Crystals that contain zirconium compared by band gap, density and volume per atom

Below are band gap, density and volume per atom of 8 crystals that contain zirconium, calculated with r2SCAN+D3(BJ) using the unnamed code. The mean atomic mass column is taken from the formula, not calculated.

| crystal | structure | band gap (eV) | density (g/cm³) | volume per atom (Å³) | mean atomic mass (u) |
|---|---|---|---|---|---|
| Sr2ZrTiO6 | I4/m | 3.14 | 5.3 | 12.78 | 41.0 |
| Zr3HfO8 | Immm | 4.22 | 6.3 | 12.71 | 48.3 |
| Zr3HfO8 | Cmmm | 4.22 | 6.3 | 12.71 | 48.3 |
| ZrHfTi2S8 | P-1 | 0.55 | 4.1 | 20.84 | 51.8 |
| ZrNbN2 | P4/mmm | 0.00 | 7.8 | 11.26 | 53.0 |
| Zr3HfS8 | P-3m1 | 1.18 | 4.3 | 22.64 | 59.1 |
| Zr3PtSe8 | P-3m1 | 0.51 | 6.2 | 24.55 | 91.7 |
| ZrTeSe | P-3m1 | 0.00 | 5.9 | 28.14 | 99.3 |

At 28.14 Å³, the volume per atom of ZrTeSe is the largest here. The volume per atom of ZrNbN2, 11.26 Å³, is the smallest. The volume per atom and the mean atomic mass tend to move together: larger volume per atom, higher mean atomic mass. Compare Sr2ZrTiO6 and ZrNbN2: the volume per atom of Sr2ZrTiO6 is larger (12.78 Å³ against 11.26 Å³), while its mean atomic mass is lower (41.0 u against 53.0 u).